**Crystals of three elements: band gap and Young's modulus**

Listed are 8 crystals of three elements together with their band gap and Young's modulus. The values were calculated in VASP with r2SCAN. No calculation enters the mean atomic mass, which is determined by the formula of each crystal.

<table>
<tr><th>crystal</th><th>mean atomic mass (u)</th><th>band gap (eV)</th><th>Young's modulus (GPa)</th></tr>
<tr><td>CdHg2Se3 (Cmc2_1)</td><td>125</td><td>0.0</td><td>37.3</td></tr>
<tr><td>Cd4Te3S (Pmm2)</td><td>108</td><td>0.9</td><td>40.2</td></tr>
<tr><td>In2AsN (P-4m2)</td><td>80</td><td>0.0</td><td>86.2</td></tr>
<tr><td>ZrHf3O8 (I-42m)</td><td>63</td><td>5.0</td><td>181.3</td></tr>
<tr><td>AlBiO3 (R3c)</td><td>57</td><td>3.4</td><td>196.4</td></tr>
<tr><td>MnNi6Sn (Fm-3m)</td><td>66</td><td>0.0</td><td>221.6</td></tr>
<tr><td>GaIn3N4 (Pm-3m)</td><td>59</td><td>0.0</td><td>282.4</td></tr>
<tr><td>KTaO3 (cubic perovskite)</td><td>54</td><td>2.6</td><td>333.6</td></tr>
</table>

The highest Young's modulus in the table belongs to KTaO3 (333.6 GPa), the lowest to CdHg2Se3 (37.3 GPa). Crystals with a higher Young's modulus tend, on the whole, to have a lower mean atomic mass. An exception is MnNi6Sn compared with ZrHf3O8: its Young's modulus is higher, 221.6 GPa against 181.3 GPa, yet its mean atomic mass, 66 u, is higher than the 63 u of ZrHf3O8. For the subset of 3 crystals that contain oxygen, the average Young's modulus amounts to 237.1 GPa, whereas the other crystals give an average of 133.5 GPa.